Hafnium-doped crystals that contain oxygen and their calculated change in volume per atom, substitution energy and distance to the site's neighbours

For 9 hafnium-doped crystals that contain oxygen, the table gives the change in volume per atom, substitution energy and distance to the site's neighbours as obtained from PET-OMAD-S calculations carried out with UPET.

<table>
<tr><th>crystal</th><th>crystal structure</th><th>defect</th><th>change in volume (%)</th><th>substitution energy (eV)</th><th>mean distance to neighbours (Å)</th></tr>
<tr><td>Si3GeO8</td><td>P2/m</td><td>Hf-doped, cell of 48 atoms</td><td>2.27</td><td>−3.7</td><td>2.004</td></tr>
<tr><td>PbTiO3</td><td>P4mm</td><td>Hf-doped, cell of 30 atoms</td><td>1.52</td><td>−1.0</td><td>2.034</td></tr>
<tr><td>Ti2O3</td><td>R-3c</td><td>Hf-doped, cell of 40 atoms</td><td>1.43</td><td>−0.1</td><td>2.079</td></tr>
<tr><td>TiO2</td><td>P4_2/mnm</td><td>Hf-doped, cell of 24 atoms</td><td>2.47</td><td>−1.1</td><td>2.051</td></tr>
<tr><td>ZrO2</td><td>rutile</td><td>Hf-doped, cell of 24 atoms</td><td>−0.33</td><td>−0.3</td><td>2.081</td></tr>
<tr><td>LaAlO3</td><td>R-3c</td><td>Hf-doped, cell of 40 atoms</td><td>−0.26</td><td>0.0</td><td>2.583</td></tr>
<tr><td>Zr5Ga3O</td><td>P6_3/mcm</td><td>Hf-doped, cell of 36 atoms</td><td>−0.16</td><td>0.2</td><td>2.279</td></tr>
<tr><td>Ba2ZrTiO6</td><td>Fm-3m</td><td>Hf-doped, cell of 40 atoms</td><td>−0.26</td><td>−0.3</td><td>2.082</td></tr>
<tr><td>ScTaO4</td><td>Pnc2</td><td>Hf-doped, cell of 24 atoms</td><td>0.53</td><td>0.4</td><td>2.078</td></tr>
</table>

As a rule, though not always, a crystal with a larger distance to the site's neighbours also has a higher substitution energy. Hf-doped Ba2ZrTiO6 and Hf-doped ScTaO4 go against this trend. Hf-doped Ba2ZrTiO6 has the larger distance to the site's neighbours of the two (2.082 Å against 2.078 Å), yet its substitution energy, −0.3 eV, is lower than that of Hf-doped ScTaO4, 0.4 eV. Of the crystals listed, Hf-doped ScTaO4 has the highest substitution energy, 0.4 eV, and Hf-doped Si3GeO8 the lowest, −3.7 eV. The defects considered here are neutral, and their energies refer to atoms exchanged with the pure elements.